Calculated lattice parameter c, mean nearest-neighbour distance and formation energy of crystals of space group P422

We collect here the lattice parameter c, mean nearest-neighbour distance and formation energy of 11 crystals of space group P422. PET-MAD-S 1.6 calculations in UPET provide every value.

| crystal | c (Å) | mean nearest-neighbour distance (Å) | formation energy (eV/atom) |
|---|---|---|---|
| WGeTe8 | 7.682 | 2.8589 | 0.1162 |
| CaAl4PbTe8 | 6.742 | 2.7479 | -0.7455 |
| SrAl4PbTe8 | 6.741 | 2.7571 | -0.7919 |
| BaAl4PbTe8 | 6.731 | 2.7671 | -0.8239 |
| TaNbSe8 | 6.461 | 2.5714 | -0.5875 |
| CaAl4PbSe8 | 6.193 | 2.5118 | -1.1716 |
| TaNbS8 | 6.160 | 2.2483 | -0.7023 |
| ZrHfTa2S8 | 5.999 | 2.4250 | -1.1740 |
| ZrHfTi2S8 | 5.974 | 2.3832 | -1.4285 |
| CaAl4PbS8 | 5.926 | 2.3749 | -1.3944 |
| Al8Cu2PtIr | 4.990 | 2.5448 | -0.4649 |

The lattice parameter c and the mean nearest-neighbour distance mostly rise together in this table. TaNbS8 and Al8Cu2PtIr run against this trend: TaNbS8 has the larger lattice parameter c (6.160 Å against 4.990 Å), yet its mean nearest-neighbour distance is smaller, 2.2483 Å against 2.5448 Å.